**Calculated band gap, mean nearest-neighbour distance and density across crystals that contain sulfur**

The table lists the band gap, mean nearest-neighbour distance and density of 14 crystals that contain sulfur, which we calculate with r2SCAN+rVV10 in the unnamed plane-wave code.

| crystal | structure | band gap (eV) | mean nearest-neighbour distance (Å) | density (g/cm³) |
|---|---|---|---|---|
| GeBi2Te2S2 | I-4m2 | 0.0 | 2.88 | 6.533 |
| Cu2SeS | P-6m2 | 0.0 | 2.48 | 6.345 |
| H2SeC6S2I2 | P-1 | 0.0 | 1.50 | 3.436 |
| NbMo3S8 | Imm2 | 0.0 | 2.41 | 4.803 |
| Ga2SeS | P-3m1 | 1.7 | 2.39 | 4.510 |
| MoSnS4 | P2/m | 0.0 | 2.44 | 4.540 |
| ZnSnS2 | Pm | 0.0 | 2.35 | 4.044 |
| At2H2SeC6S2 | P-1 | 0.0 | 1.51 | 4.456 |
| Hg5TeSe3S | Imm2 | 0.0 | 2.65 | 7.907 |
| Ti2VSe2S4 | P3m1 | 0.0 | 2.43 | 4.071 |
| Li3PS4 | I-42m | 3.2 | 2.19 | 1.944 |
| Cu2Bi2SeSO2 | P4mm | 0.7 | 2.35 | 8.685 |
| HfSnSeS3 | C2/m | 0.2 | 2.57 | 5.496 |
| CdPbS2 | P4/mmm | 0.0 | 2.85 | 6.878 |

Where the density is higher, the mean nearest-neighbour distance is usually larger too. An exception is Cu2Bi2SeSO2, whose density of 8.685 g/cm³ is higher than that of HfSnSeS3 (5.496 g/cm³), while its mean nearest-neighbour distance, 2.35 Å, is smaller than that of HfSnSeS3, 2.57 Å.